### Table: density of states near the Fermi level, defect formation energy and maximum shift of a host atom for selenium interstitials

For 10 selenium interstitials I calculated the density of states near the Fermi level, defect formation energy and maximum shift of a host atom with PBE+D3(BJ), using VASP, and the following table sets out the results.

```
crystal     crystal structure                             defect  DOS within 0.4 eV of the Fermi level (states/eV per atom)  defect formation energy (eV)  max. shift of a host atom (Å)
TiSe2               CdI2 type  Se interstitial, cell of 28 atoms                                                      0.416                         4.301                           0.38
PtSe2               CdI2 type  Se interstitial, cell of 28 atoms                                                      0.383                         3.738                           1.98
NbSe2                P6_3/mmc  Se interstitial, cell of 25 atoms                                                      0.471                         3.042                           0.21
TiSeS                    P3m1  Se interstitial, cell of 28 atoms                                                      0.408                         2.485                           0.41
TaWSe3S                  P3m1  Se interstitial, cell of 25 atoms                                                      0.156                         2.397                           1.22
Pt2TeSe3                P-3m1  Se interstitial, cell of 37 atoms                                                      0.319                         2.384                           0.69
Pt4Te4Se3S               P3m1  Se interstitial, cell of 37 atoms                                                      0.359                         2.345                           0.70
ZrHfTe2Se2                 Pm  Se interstitial, cell of 25 atoms                                                      0.356                         1.784                           0.46
ZrTeSe                   P3m1  Se interstitial, cell of 28 atoms                                                      0.361                         1.657                           0.45
Hf4Te5Se3                P3m1  Se interstitial, cell of 37 atoms                                                      0.240                         1.586                           1.18
```

- Of the crystals in the table, the Se interstitial in PtSe2 has the largest maximum shift of a host atom (1.98 Å) and the Se interstitial in NbSe2 the smallest (0.21 Å).
- If I compare two crystals from the table, the one with the higher density of states near the Fermi level more often than not has the smaller maximum shift of a host atom.
- I would point to the Se interstitial in PtSe2 and the Se interstitial in Pt2TeSe3 as a case that goes against this. Although the Se interstitial in PtSe2 has the higher density of states near the Fermi level (0.383 states/eV per atom, compared with 0.319 states/eV per atom), its maximum shift of a host atom (1.98 Å) is larger than that of the Se interstitial in Pt2TeSe3 (0.69 Å).
- Among the 3 crystals that contain platinum, the maximum shift of a host atom averages 1.12 Å. Among the others it averages 0.62 Å.

I treat all defects as neutral, with energies referred to atoms exchanged with the pure elements.